The following table gathers calculated mean nearest-neighbour distance and maximum zone-centre phonon frequency without LO shift for 17 crystals that contain germanium. The calculations were performed in UPET at the PET-OMAD-S level. The mean atomic mass requires no calculation, being determined by the composition.

\begin{tabular}{lrrrr}
\hline
crystal & structure & mean nearest-neighbour distance (Å) & mean atomic mass (u) & max. phonon at Γ, no LO shift (cm⁻¹) \\
\hline
HfPtGe & half-Heusler & 2.644 & 148.73 & 180.77 \\
HfGe & rock salt & 2.682 & 125.56 & 228.09 \\
Ge3SnS4 & Cmmm & 2.684 & 58.10 & 240.88 \\
ScGaGe & P6\_3/mmc & 2.684 & 62.44 & 246.30 \\
TiNbGe4 & Amm2 & 2.613 & 71.88 & 265.14 \\
Sc3Ge2Cl & P-3m1 & 2.678 & 52.60 & 270.52 \\
Ta2SiGe & Pmmm & 2.604 & 115.65 & 355.89 \\
CaLi4LaGe4 & C2/m & 2.660 & 49.73 & 360.33 \\
TaSi5Ge6 & P-4m2 & 2.407 & 63.10 & 399.26 \\
SiGe & wurtzite & 2.393 & 50.36 & 400.20 \\
SiGe & zinc blende & 2.397 & 50.36 & 402.66 \\
CaZrSi2Ge2 & Imm2 & 2.562 & 55.46 & 405.32 \\
W3Si5Ge & Cm & 2.598 & 84.95 & 410.94 \\
V4Si3Ge & Pmmm & 2.467 & 45.08 & 414.59 \\
Si3Ge7C2 & Cm & 2.188 & 51.39 & 622.80 \\
Si4Ge4SnC & R3m & 2.274 & 53.36 & 728.01 \\
Ge3Sn3N8 & R3 & 1.894 & 49.01 & 789.18 \\
\hline
\end{tabular}

A higher maximum zone-centre phonon frequency without LO shift tends to go with a smaller mean nearest-neighbour distance in this table. Compare ScGaGe with HfPtGe: the maximum zone-centre phonon frequency without LO shift is higher for ScGaGe (246.30 cm⁻¹, against 180.77 cm⁻¹), whereas the mean nearest-neighbour distance is larger (2.684 Å, against 2.644 Å). A similar departure is seen for W3Si5Ge relative to TaSi5Ge6: with a maximum zone-centre phonon frequency without LO shift of 410.94 cm⁻¹ against 399.26 cm⁻¹, W3Si5Ge has the higher value, and yet its mean nearest-neighbour distance is larger, 2.598 Å compared with 2.407 Å for TaSi5Ge6.